### Formation energy, band gap, density and mean nearest-neighbour distance, computed for crystals of space group Fm-3m

The table lists formation energy, band gap, density and mean nearest-neighbour distance for 14 crystals of space group Fm-3m. All values were calculated at the PBEsol level with CP2K.

```
crystal    formation energy (eV/atom)  band gap (eV)  density (g/cm³)  mean nearest-neighbour distance (Å)
Sr2MgSO6                       −2.229           1.68              5.0                                 1.94
KLaTi2O6                       −3.088           1.66              5.2                                 2.11
Na2TaNbO6                      −2.663           1.84              5.7                                 2.13
ZrTiSn2O6                      −2.379           1.69              6.0                                 2.15
Ba2TaGaO6                      −2.873           4.01              7.8                                 2.17
Ba2TaInO6                      −2.816           4.01              7.7                                 2.19
ScPb2PS6                       −0.534           0.00              5.4                                 2.49
Ca6SiBiN2                      −0.889           0.00              3.7                                 2.61
TaMo3                          −0.124           0.00             12.2                                 2.75
NbMo3                          −0.090           0.00              9.9                                 2.75
TaNb3                          −0.003           0.00             10.8                                 2.84
Li3Bi                          −0.543           0.24              5.0                                 2.91
Cs2TeBr6                       −1.281           1.83              4.4                                 2.99
Na3Bi                          −0.347           0.00              4.1                                 3.33
```

The data show a general tendency for mean nearest-neighbour distance to increase as formation energy increases. Sr2MgSO6 departs from the tendency relative to Ba2TaGaO6: formation energy −2.229 eV/atom against −2.873 eV/atom, mean nearest-neighbour distance 1.94 Å against 2.17 Å. Its mean nearest-neighbour distance is thus smaller although its formation energy is higher.

Likewise, TaMo3 (formation energy −0.124 eV/atom, mean nearest-neighbour distance 2.75 Å) and Cs2TeBr6 (formation energy −1.281 eV/atom, mean nearest-neighbour distance 2.99 Å) do not follow the tendency: TaMo3 has the higher formation energy, but its mean nearest-neighbour distance is smaller. Among the crystals listed, mean nearest-neighbour distance is largest for Na3Bi and smallest for Sr2MgSO6, with 3.33 Å and 1.94 Å respectively.

PBEsol band gaps are typically below measured values.